For 9 films with (11-20) faces, the maximum atomic spin moment and mean nearest-neighbour distance were computed at the PBEsol level in VASP and are listed here.

<table>
<tr><th>crystal</th><th>crystal structure</th><th>film</th><th>max. spin moment of an atom (μB)</th><th>mean nearest-neighbour distance (Å)</th></tr>
<tr><td>SrEuAsI(11-20)</td><td>R3m</td><td>8.9 Å</td><td>6.675</td><td>3.0004</td></tr>
<tr><td>MnZnTe2(11-20)</td><td>R3m</td><td>6.5 Å</td><td>4.266</td><td>2.6102</td></tr>
<tr><td>CrSe(11-20)</td><td>NiAs type</td><td>5.5 Å</td><td>3.217</td><td>2.4777</td></tr>
<tr><td>FeCo(11-20)</td><td>WC type</td><td>7.3 Å</td><td>2.918</td><td>2.3198</td></tr>
<tr><td>CoPd(11-20)</td><td>WC type</td><td>9.3 Å</td><td>1.998</td><td>2.4348</td></tr>
<tr><td>FeSe(11-20)</td><td>NiAs type</td><td>5.6 Å</td><td>1.745</td><td>2.3100</td></tr>
<tr><td>CoPdO2(11-20)</td><td>R-3m</td><td>8.4 Å</td><td>1.435</td><td>1.8823</td></tr>
<tr><td>Ni3Cu2Pt(11-20)</td><td>–</td><td>7 Å, Pt at the surface</td><td>0.720</td><td>2.4385</td></tr>
<tr><td>TiN(11-20)</td><td>WC type</td><td>8.6 Å</td><td>0.230</td><td>2.0309</td></tr>
</table>

The maximum atomic spin moment was largest for SrEuAsI(11-20) (6.675 μB) and smallest for TiN(11-20) (0.230 μB). In most cases, the crystals with the larger mean nearest-neighbour distance also showed the larger maximum atomic spin moment. An exception to this was found in Ni3Cu2Pt(11-20) compared with FeCo(11-20): 2.4385 Å against 2.3198 Å for the mean nearest-neighbour distance, which is larger for Ni3Cu2Pt(11-20), but 0.720 μB against 2.918 μB for the maximum atomic spin moment, which is smaller for Ni3Cu2Pt(11-20).